# Crystals that contain sodium compared by minimum optical phonon frequency, density and maximum zone-centre phonon frequency without LO shift

The 12 crystals that contain sodium in this table are compared by minimum optical phonon frequency, density and maximum zone-centre phonon frequency without LO shift. The calculations used PET-OMat-S and were run in UPET 0.3.1.

| crystal | structure | min. optical phonon at Γ (cm⁻¹) | density (g/cm³) | max. phonon at Γ, no LO shift (cm⁻¹) |
|---|---|---|---|---|
| Na3YMgSe4 | P-43m | 30 | 3.129 | 269.5 |
| Na2HgO2 | I4/mmm | 114 | 5.739 | 611.5 |
| NaLi6Sc | R-3m | 76 | 1.027 | 317.6 |
| NaAu2 | P6/mmm | 21 | 11.701 | 156.4 |
| NaGa4 | I4/mmm | 52 | 4.824 | 224.2 |
| Na2PdI6 | I4/mmm | -64 | 4.479 | 207.6 |
| Na2Al2SiSb | P4mm | 88 | 2.867 | 310.4 |
| Na2CoSnO4 | C2/m | 147 | 5.053 | 537.2 |
| NaCl | P6_3/mmc | 81 | 1.734 | 180.3 |
| NaHf2FeO6 | I-42m | -236 | 7.158 | 843.2 |
| NaLi2LaP2 | P-3m1 | 109 | 3.423 | 387.4 |
| Na2AsH2Cl | Pm | -1971 | 2.147 | 1913.2 |

The minimum optical phonon frequency ranges from -1971 cm⁻¹ for Na2AsH2Cl to 147 cm⁻¹ for Na2CoSnO4. Knowing the maximum zone-centre phonon frequency without LO shift of a crystal in this table does not allow a useful estimate of its minimum optical phonon frequency.

By convention, the table reports imaginary phonon frequencies as negative numbers. Any such value means that this form of the structure is not stable.